## Crystals that contain aluminium, with computed minimum direct gaps

For 14 crystals that contain aluminium, the minimum direct gaps were calculated with LDA, using CP2K, and the results are collected in the following table. The mean atomic mass is included for reference. It is fixed by the formula and does not come from the calculations.

| crystal | minimum direct gap (eV) | mean atomic mass (u) |
|---|---|---|
| AlCuI3Br (Cm) | 0.784 | 91.86 |
| AlGa3Sb4 (R3m) | 0.284 | 90.40 |
| AlIn3As4 (Cm) | 0.156 | 83.89 |
| AlGa2In2As5 (Imm2) | 0.196 | 77.07 |
| Al4Ga2Sb3As3 (Cm) | 0.434 | 69.79 |
| Ga3AlAs4 (P3m1) | 0.608 | 66.98 |
| Al4SbAs3 (Amm2) | 0.890 | 56.81 |
| Al5GaAs6 (Pmm2) | 1.471 | 54.51 |
| GaAlN2 (P-6m2) | 1.975 | 31.18 |
| Al2S3 (R-3c) | 2.687 | 30.03 |
| Al5GaP4N2 (Cm) | 0.254 | 29.71 |
| YAl3N4 (P3m1) | 2.525 | 28.23 |
| Sc2AlN3 (I-4m2) | 2.290 | 26.49 |
| GaAl3N4 (I-42m) | 3.382 | 25.84 |

Crystals with a higher mean atomic mass are generally found to have a smaller minimum direct gap, although the trend is not followed in every case. If AlCuI3Br is compared with Al5GaP4N2, the tendency is seen to be reversed. The mean atomic mass of AlCuI3Br (91.86 u) is higher than that of Al5GaP4N2 (29.71 u), whereas its minimum direct gap (0.784 eV) is larger than that of Al5GaP4N2 (0.254 eV).